Using MACE with MACE-MPA-0+D3(BJ), the volume per atom, formation energy and density were calculated for 8 crystals of space group R-3, and the results are collected in the table below. It should be said that the mean atomic mass is taken from the formula and not from the calculations.

| crystal | volume per atom (Å³) | formation energy (eV/atom) | mean atomic mass (u) | density (g/cm³) |
|---|---|---|---|---|
| NaLiN2O6 | 11.200 | -1.19 | 15.4 | 2.282 |
| Mg3SeO6 | 10.363 | -2.19 | 24.8 | 3.972 |
| Sc6TeO12 | 11.509 | -3.29 | 31.0 | 4.475 |
| MgAsSe3 | 24.303 | -0.53 | 67.2 | 4.593 |
| CaSnO3 | 13.556 | -2.54 | 41.4 | 5.066 |
| MgSnO3 | 11.449 | -2.35 | 38.2 | 5.541 |
| BiI3 | 41.531 | -0.84 | 147.4 | 5.894 |
| Ba2TaBiO6 | 16.040 | -2.77 | 76.1 | 7.874 |

As a rough trend, the density is higher for crystals whose mean atomic mass is higher. MgAsSe3 and MgSnO3 go against this tendency. MgAsSe3 has the higher mean atomic mass of the two (67.2 u against 38.2 u), but its density (4.593 g/cm³) is lower than that of MgSnO3 (5.541 g/cm³). For MgAsSe3 the volume per atom is 24.303 Å³, compared with 11.449 Å³ for MgSnO3. Because density equals the mean atomic mass divided by the volume per atom, this larger volume is why MgAsSe3 is the less dense crystal despite its heavier atoms. The density ranges from 2.282 g/cm³ for NaLiN2O6 up to 7.874 g/cm³ for Ba2TaBiO6.